GPAW calculations with PBEsol+D3(BJ) give the maximum atomic spin moment and gap between filled and empty levels of the 6 point defects in crystals that contain silicon listed here. All crystal structures had been relaxed with r2SCAN prior to these calculations.

```
crystal,crystal structure,defect,max. spin moment of an atom (μB),gap between filled and empty levels (eV)
Si3GeO8,C2,"Si vacancy (site 1 of 2), cell of 23 atoms",0.6,1.1
SnSiO4,Cmmm,12.5% N,0.3,0.7
Mg2SiO4,P-3m1,"F-doped, cell of 42 atoms",0.3,0.6
SiO2,P3_221,"F-doped, cell of 27 atoms",0.3,1.5
Si5GeN8,Pm,"N vacancy (site 2 of 8), cell of 27 atoms",0.2,0.5
SiC,R3m,"Si vacancy (site 2 of 5), cell of 69 atoms",0.2,0.0
```

Gap between filled and empty levels and maximum atomic spin moment tend to increase together across the table. One departure: F-doped SiO2 exceeds the Si vacancy in Si3GeO8 in gap between filled and empty levels (1.5 eV against 1.1 eV), while its maximum atomic spin moment of 0.3 μB is smaller than the 0.6 μB of the Si vacancy in Si3GeO8.